## Maximum atomic spin moment and gap between filled and empty levels of point defects in crystals that contain oxygen

We run LAK calculations in VASP on 10 point defects in crystals that contain oxygen and collect their maximum atomic spin moment and gap between filled and empty levels in the table below. The geometry comes from another method: we relax each crystal structure with r2SCAN before computing anything else.

| crystal | crystal structure | defect | max. spin moment of an atom (μB) | gap between filled and empty levels (eV) |
|---|---|---|---|---|
| Ta3NbO10 | Cm | 10% N | 0.563 | 1.730 |
| Al3GaO6 | Cm | N-doped, cell of 40 atoms | 0.523 | 1.713 |
| TiNbSbO6 | P-1 | 8.33% N | 0.591 | 1.294 |
| ZrHf3O8 | P-4m2 | 16.7% Ta | 0.719 | 0.578 |
| Y2O3 | P-3m1 | 16.7% N | 0.567 | 0.569 |
| YNbO4 | C2/c | Y vacancy, cell of 23 atoms | 0.494 | 0.058 |
| TiSiO4 | F-43m | Nb-doped, cell of 24 atoms | 0.630 | 0.000 |
| NaSbO2 | C2/c | Sb vacancy, cell of 31 atoms | 0.086 | 0.000 |
| ScAlO3 | R32 | Zn-doped, cell of 40 atoms | 0.122 | 0.000 |
| Si2GeSnO8 | Cmm2 | Si vacancy (site 1 of 2), cell of 23 atoms | 0.600 | 0.000 |

In this table, gap between filled and empty levels and maximum atomic spin moment don't track each other in any clear way.